Point defects in crystals that contain calcium: defect formation energy and gap between filled and empty levels

For this part of the report we calculated the defect formation energy and gap between filled and empty levels of 11 point defects in crystals that contain calcium using r2SCAN in GPAW, and the results are collected in the table.

| crystal | crystal structure | defect | defect formation energy (eV) | gap between filled and empty levels (eV) |
|---|---|---|---|---|
| BaCaTi2O6 | Amm2 | Ti vacancy, cell of 29 atoms | 12.626 | 2.028 |
| CaH2 | Pnma | H interstitial, cell of 25 atoms | 2.846 | 0.685 |
| Ca3AsCl3 | Pm-3m | Cl interstitial, cell of 29 atoms | -0.452 | 0.000 |
| CaTeO4 | I4_1/a | O vacancy, cell of 23 atoms | 1.411 | 2.822 |
| CaMg3H8 | Immm | Mg vacancy (site 2 of 2), cell of 23 atoms | 3.359 | 2.314 |
| CaWO4 | I4_1/a | W vacancy, cell of 23 atoms | 13.797 | 0.936 |
| CaB6 | Pm-3m | B vacancy, cell of 55 atoms | 4.742 | 0.000 |
| Ca2BrN | R-3m | Ca vacancy, cell of 27 atoms | 5.027 | 0.527 |
| CaCrF4 | I4/mcm | F vacancy, cell of 23 atoms | 6.064 | 1.310 |
| Ca3Ag3AsP2 | P-6 | P vacancy (next to 6 Ag and 3 Ca), cell of 26 atoms | 2.359 | 0.000 |
| CaCN2 | R-3m | Ca interstitial, cell of 33 atoms | 2.270 | 0.924 |

Comparing the defect formation energy with the gap between filled and empty levels does not show a clear pattern for these crystals. For these neutral defects, the energies assume that atoms are exchanged with the pure elements.